The following table gathers calculated density and lattice parameter a for 13 crystals of space group P3m1 that contain carbon. The calculations were performed in VASP 6.6.1 at the rVV10 level. Whether each of these crystals can be prepared is not something these calculations can establish, and a number of them exist only in theory.

| crystal | density (g/cm³) | a (Å) |
|---|---|---|
| Pb2Te5SeC | 6.9 | 4.2379 |
| Ge2Te5SeC | 5.9 | 4.0722 |
| GeSnPb3C3 | 7.9 | 3.9459 |
| GeSn5C4 | 6.2 | 3.7079 |
| Nb3GeSnC3 | 5.9 | 3.3884 |
| SiSn3C2 | 5.7 | 3.3137 |
| Si3SnPbC3 | 5.9 | 3.1625 |
| TaNbC | 11.0 | 3.1548 |
| TiSi3SnC3 | 4.4 | 3.1234 |
| Si4GeC3 | 3.3 | 3.0697 |
| TaSi4Ge2C3 | 5.4 | 3.0631 |
| AlBCS | 2.8 | 2.8967 |
| AlBSeC | 4.2 | 2.8801 |

Taken as a whole, the table shows the lattice parameter a increasing with the density, albeit not in every case. The tendency does not hold for TaNbC and Ge2Te5SeC. Although the density of TaNbC is higher (11.0 g/cm³ as against 5.9 g/cm³), its lattice parameter a of 3.1548 Å is smaller than the 4.0722 Å of Ge2Te5SeC.